# Calculated values of density, effective electron mass and band gap across crystals that contain sulfur

For 11 crystals that contain sulfur, the table reports the density, effective electron mass and band gap. All entries come from PBE calculations that we run in VASP 6.6.1.

| crystal | density (g/cm³) | electron mass (mₑ) | band gap (eV) |
|---|---|---|---|
| MnCu2SiS4 (Pmn2_1) | 3.759 | 1.42 | 0.68 |
| SrScCuS3 (Cmcm) | 3.982 | 0.78 | 0.94 |
| In4Te2SeS (Cm) | 5.512 | 0.76 | 0.46 |
| CaSc2S4 (spinel) | 2.541 | 0.65 | 1.96 |
| Li8S3O (Pm-3m) | 1.717 | 0.47 | 3.03 |
| Mn2SO (R-3m) | 4.849 | 0.34 | 0.56 |
| Cd3PbS4 (R3m) | 4.928 | 0.28 | 1.31 |
| Sb2Te2S (P2_1/m) | 5.372 | 0.17 | 0.36 |
| Ba2TaAsS6 (R-3) | 4.954 | 0.17 | 0.73 |
| MgCd3Se2S2 (Cmm2) | 4.468 | 0.13 | 1.18 |
| Zn3TeSeS (Imm2) | 4.959 | 0.10 | 0.98 |

A higher density mostly goes with a smaller band gap in this set. Compared with MnCu2SiS4, Cd3PbS4 has a higher density (4.928 g/cm³ against 3.759 g/cm³), yet a larger band gap (1.31 eV against 0.68 eV), contrary to the trend.